**Computed minimum direct gaps of crystals that contain zirconium**

This table holds calculated values, not measured ones: the minimum direct gaps of 8 crystals that contain zirconium, obtained with PBE in GPAW 26.7.0. All structures come from an earlier relaxation with PBEsol. The column for mean atomic mass needs no calculation. It follows from the formula of each crystal.

| crystal | structure | minimum direct gap (eV) | mean atomic mass (u) |
|---|---|---|---|
| ZrHf2SnO8 | Pmm2 | 2.688 | 57.91 |
| ZrSi5Ge6 | C2 | 0.462 | 55.62 |
| ZrHf3Se8 | P-42m | 0.357 | 104.87 |
| ZrTi3O8 | P2/m | 2.075 | 30.23 |
| Zr2HfPb3O9 | Pm | 2.871 | 75.10 |
| ZrHfO4 | I4_1md | 3.853 | 55.62 |
| Ba3ZrSn2O9 | P4/mmm | 1.885 | 58.98 |
| ZrSnPb2O6 | I4mm | 2.663 | 72.03 |

Knowing the mean atomic mass of a crystal in this table tells me little about its minimum direct gap.